### Crystals of space group P-43m: effective electron mass, elastic constant C44 and bulk modulus

We calculated the effective electron mass, elastic constant C44 and bulk modulus of 8 crystals of space group P-43m. The method was r2SCAN, and the program was the unnamed code.

```
crystal,electron mass (mₑ),C44 (GPa),bulk modulus (GPa)
SnC7,0.5,213.50,277
B4PN3,0.3,309.46,291
Al4Sb3As,0.2,44.48,60
Mg3ZnSe4,0.2,28.22,53
Y3GaN4,0.3,50.42,126
Na3CuBr4,0.4,4.27,20
ZnCd3Se4,0.1,25.61,55
Cu4SO,0.2,1.51,96
```

Of all crystals listed, B4PN3 has the highest bulk modulus (291 GPa). Na3CuBr4 has the lowest bulk modulus (20 GPa). The elastic constant C44 generally increases with the bulk modulus. This holds for most, though not necessarily all, of the crystals. Compare Cu4SO with Mg3ZnSe4. The bulk modulus is 96 GPa for Cu4SO and 53 GPa for Mg3ZnSe4. The elastic constant C44, however, is 1.51 GPa for Cu4SO and 28.22 GPa for Mg3ZnSe4, so that of Cu4SO is lower.